# Computed values of degree of spin polarisation near the Fermi level and lattice parameter a for crystals of space group P4mm that contain carbon

Listed here are the degree of spin polarisation near the Fermi level and lattice parameter a of 6 crystals of space group P4mm that contain carbon, each value calculated with PBEsol in the unnamed code.

```
crystal      degree of spin polarisation (%)  a (Å)
Mn3In2Re3C2                                3   4.04
ScMnBC                                    15   3.33
ScFeBC                                    50   3.35
LuFeBC                                    52   3.43
YFeBC                                     55   3.52
ZrFeBC                                    56   3.37
```

I see no clear relation between the degree of spin polarisation near the Fermi level and the lattice parameter a in this table. In this table the largest lattice parameter a belongs to Mn3In2Re3C2, with 4.04 Å, and the smallest lattice parameter a to ScMnBC, with 3.33 Å.

Whether all of these crystals can actually be made is not settled by calculations like these, and some exist only on paper.